Below are 8 crystals that contain indium with their band gaps. The values come from calculations with evGW0@r2SCAN, run in VASP. Before these calculations, all crystal structures had been relaxed with HSE06+D3. The mean atomic mass was not calculated with the other values. It is taken from the formula.

| crystal | structure | mean atomic mass (u) | band gap (eV) |
|---|---|---|---|
| NbInF8 | Amm2 | 36.0 | 8.1 |
| AlIn2Se3 | P1 | 82.3 | 2.2 |
| InSe | P-6m2 | 96.9 | 1.5 |
| Ga7InTe3Se5 | P3m1 | 86.3 | 1.4 |
| InSe | R3m | 96.9 | 1.4 |
| In2TeSe | P-3m1 | 109.1 | 1.2 |
| InSiTe3 | P-31m | 105.1 | 1.1 |
| In2TeSe | P-6m2 | 109.1 | 0.9 |

Most pairs of crystals follow one pattern. The one with the larger band gap has the lower mean atomic mass. An exception is InSe (P-6m2). It has a larger band gap than Ga7InTe3Se5 (1.5 eV and 1.4 eV), yet a higher mean atomic mass (96.9 u and 86.3 u). The band gap ranges from 0.9 eV for In2TeSe (P-6m2) to 8.1 eV for NbInF8. Crystals that contain tellurium, 4 of them, have a mean band gap of 1.1 eV. The remaining ones have a mean of 3.3 eV.